Results for crystals that contain aluminium: band gaps

Entries: 12 crystals that contain aluminium. Columns: band gaps, as calculated with HSE06@PBE in GPAW 26.7.0. Structures were relaxed beforehand with PBEsol. The mean atomic mass is not a calculated result. It follows from the formula.

```
crystal     structure  band gap (eV)  mean atomic mass (u)
YAlO3            Pnma           7.66                 32.78
YAlO3            Imma           6.30                 32.78
Al3InO6           R-3           5.41                 29.18
Al3BiO6            C2           4.88                 38.59
AlTlO2          Fd-3m           3.56                 65.84
AlIn3Cd2O8       R-3m           2.66                 51.73
SrLiAl3P4       P-43m           2.18                 33.27
AlIn3AsP3          P1           1.66                 67.41
Al2GaSb3           Cm           1.27                 81.49
Al2In2BAs5         Cm           1.05                 66.90
Al2SbP           P3m1           0.91                 51.67
AlSbP2             Cm           0.85                 52.67
```

Of all entries, YAlO3 (Pnma) has the largest band gap at 7.66 eV, while AlSbP2 has the smallest at 0.85 eV. Where the mean atomic mass is higher, the band gap is smaller in most cases. Not every pair follows this. For AlTlO2 the mean atomic mass is 65.84 u, for Al2SbP it is 51.67 u, yet the band gap of AlTlO2, at 3.56 eV, is larger than the 0.91 eV of Al2SbP. Likewise, AlIn3AsP3 has a higher mean atomic mass than AlSbP2 (67.41 u against 52.67 u) while its band gap (1.66 eV) is larger than that of AlSbP2 (0.85 eV). For YAlO3 (Pnma) and SrLiAl3P4 the mean atomic mass is close, 32.78 u against 33.27 u, while the band gap clearly differs, 7.66 eV against 2.18 eV. Mean band gap: 5.08 eV for the 6 crystals that contain oxygen, 1.32 eV for the rest.